We ran revPBE calculations in GPAW 26.7.0 for 8 crystals that contain silicon, and the table shows the resulting minimum direct gap, effective electron mass and effective hole mass. We started from structures that had been relaxed with PBE.

| crystal | minimum direct gap (eV) | electron mass (mₑ) | hole mass (mₑ) |
|---|---|---|---|
| Si7SnC8 (Pm) | 1.59 | 0.4 | 0.67 |
| SiGeS4 (P2_1) | 1.91 | 1.2 | 1.63 |
| MgSiO3 (Ibam) | 4.90 | 0.5 | 2.29 |
| SiGeSn2O8 (Cmm2) | 0.98 | 0.2 | 1.65 |
| HfSiC2 (P3m1) | 1.24 | 0.7 | 1.08 |
| Zr3Si3N8 (R3) | 2.47 | 1.0 | 1.99 |
| Si3GeC4 (P3m1) | 2.68 | 0.5 | 0.61 |
| SiC7 (P-43m) | 2.99 | 0.4 | 0.41 |

The minimum direct gap does not follow the effective electron mass in any obvious pattern within this set. Of all entries, SiGeSn2O8 has the smallest minimum direct gap and MgSiO3 the largest, at 0.98 eV and 4.90 eV respectively.